Bismuth-doped crystals: maximum atomic spin moment and maximum gap near the Fermi level

This data set lists the maximum atomic spin moment and maximum gap near the Fermi level of 9 bismuth-doped crystals. All values were calculated with PBEsol in VASP.

```
crystal    crystal structure                             defect  max. spin moment of an atom (μB)  max. gap near the Fermi level (eV)
CaCl2                   Pnnm         Bi-doped, cell of 24 atoms                              0.44                                 2.8
Zn3SeS2                   R3         Bi-doped, cell of 24 atoms                              0.28                                 1.7
GaS                        –  Bi-doped, sheet, cell of 36 atoms                              0.28                                 1.8
Si2GeSnO8               Cmmm         Bi-doped, cell of 48 atoms                              0.20                                 1.0
Y2Si2O7               P2_1/m         Bi-doped, cell of 44 atoms                              0.20                                 3.5
Si3Ge3N8                  R3         Bi-doped, cell of 28 atoms                              0.18                                 1.2
SbSe2                      –  Bi-doped, sheet, cell of 72 atoms                              0.18                                 0.8
Cs4CdAsP                 R3m         Bi-doped, cell of 28 atoms                              0.15                                 0.3
ZnHgSiSe4                I-4         Bi-doped, cell of 35 atoms                              0.12                                 0.9
```

On the whole, maximum atomic spin moment and maximum gap near the Fermi level rise together: where the maximum atomic spin moment is larger, the maximum gap near the Fermi level tends to be larger as well. One counter-example is Bi-doped Zn3SeS2, whose maximum atomic spin moment of 0.28 μB is larger than the 0.20 μB of Bi-doped Y2Si2O7. Even so, its maximum gap near the Fermi level is smaller, at 1.7 eV compared with 3.5 eV. The values of maximum gap near the Fermi level span from 0.3 eV (Bi-doped Cs4CdAsP) up to 3.5 eV (Bi-doped Y2Si2O7).